This table holds calculated minimum optical phonon frequency and elastic constant C44 for 16 crystals of space group R-3. The calculations used PBEsol as implemented in the unnamed plane-wave code.

| crystal | min. optical phonon at Γ (cm⁻¹) | C44 (GPa) |
|---|---|---|
| PdSnBr6 | 40.76 | 1 |
| Ba2SrRuO6 | 50.55 | 12 |
| LiBiO3 | 87.80 | 6 |
| InCuC2O6 | 89.03 | 8 |
| La2CdSiO6 | 91.59 | 31 |
| GaCuC2O6 | 93.71 | 9 |
| AlCuC2O6 | 96.21 | 5 |
| CaPbO3 | 100.19 | 47 |
| MgGeS3 | 100.69 | 29 |
| ZnSnO3 | 113.11 | 28 |
| Ca2LaRuO6 | 129.09 | 51 |
| ZnSiO3 | 140.90 | 26 |
| Al6Ru | 141.57 | 76 |
| MnCoC2O6 | 154.21 | 43 |
| MgGeO3 | 197.06 | 84 |
| MgSiO3 | 279.33 | 101 |

Where the elastic constant C44 is higher, the minimum optical phonon frequency is usually higher too. Ba2SrRuO6 runs against this: its elastic constant C44 is higher than that of AlCuC2O6 (12 GPa against 5 GPa), yet its minimum optical phonon frequency is lower (50.55 cm⁻¹ against 96.21 cm⁻¹). Down the group, in the series AlCuC2O6 5 GPa, GaCuC2O6 9 GPa, InCuC2O6 8 GPa, the elastic constant C44 follows no single direction.